## Calculated surface energy, mean nearest-neighbour distance and maximum atomic spin moment of films that contain oxygen

The table covers 10 films that contain oxygen. Its columns give the surface energy, mean nearest-neighbour distance and maximum atomic spin moment. Every value comes from a calculation with PBE in VASP 6.6.1.

| crystal | crystal structure | film | surface energy (J/m²) | mean nearest-neighbour distance (Å) | max. spin moment of an atom (μB) |
|---|---|---|---|---|---|
| KGdSeO(11-20) | R3m | 5.8 Å | 0.36 | 2.475 | 6.8 |
| Gd2O3(0001) | P-3m1 | 17.9 Å | 0.71 | 2.326 | 6.8 |
| NaGdO2(001) | I4_1/amd | 10.6 Å | 0.63 | 2.303 | 6.8 |
| KNdO2(11-20) | R-3m | 3.6 Å | 0.67 | 2.266 | 2.8 |
| Sr2VO4(001) | I4/mmm | 12.8 Å | 0.60 | 2.129 | 0.7 |
| Sr2FeO4(001) | I4/mmm | 6.2 Å | 0.52 | 2.118 | 2.8 |
| MgNiO2(11-20) | R-3m | 7.5 Å | 1.86 | 2.032 | 1.5 |
| HfVO4(010) | Pc | 9.9 Å | 1.20 | 1.870 | 1.1 |
| VO2(100) | P4_2/mnm | 6.9 Å | 0.54 | 1.842 | 1.5 |
| CrO2(100) | P4_2/mnm | 4.4 Å | 0.86 | 1.796 | 2.1 |

Where the maximum atomic spin moment is larger, the mean nearest-neighbour distance is mostly larger too. Check CrO2(100) and Sr2VO4(001) for yourself. CrO2(100) has the larger maximum atomic spin moment (2.1 μB, against 0.7 μB for Sr2VO4(001)), yet its mean nearest-neighbour distance (1.796 Å) is smaller than that of Sr2VO4(001) (2.129 Å). Of the crystals listed, 3 contain gadolinium. Their maximum atomic spin moment averages 6.8 μB, against 1.8 μB for the others.